The following table contains calculated values of the minimum direct gaps for 10 crystals with the cubic perovskite structure. The calculations were carried out in ABINIT with G0W0@PBE. Relaxation of the crystal structures had been carried out with r2SCAN in advance. The mean atomic mass is included for reference. It is obtained from the formula, not from the calculations.

\begin{tabular}{lrr}
\hline
crystal & mean atomic mass (u) & minimum direct gap (eV) \\
\hline
TlPbI3 & 158.46 & 1.95 \\
CsPbI3 & 144.16 & 2.07 \\
TlGeI3 & 131.54 & 0.73 \\
CsGeI3 & 117.25 & 0.96 \\
CsPbCl3 & 89.29 & 3.43 \\
RbPbCl3 & 79.80 & 3.38 \\
SnPbO3 & 74.78 & 3.85 \\
BaSnO3 & 60.81 & 2.51 \\
PbTiO3 & 60.61 & 2.85 \\
CaZrO3 & 35.86 & 5.30 \\
\hline
\end{tabular}

Crystals with a higher mean atomic mass mostly have a smaller minimum direct gap. CsPbCl3 and BaSnO3 run against this tendency. Although CsPbCl3 has the higher mean atomic mass (89.29 u, compared with 60.81 u for BaSnO3), its minimum direct gap of 3.43 eV is larger than the 2.51 eV of BaSnO3. CaZrO3 is found to have the largest minimum direct gap in the table (5.30 eV), while TlGeI3 has the smallest (0.73 eV).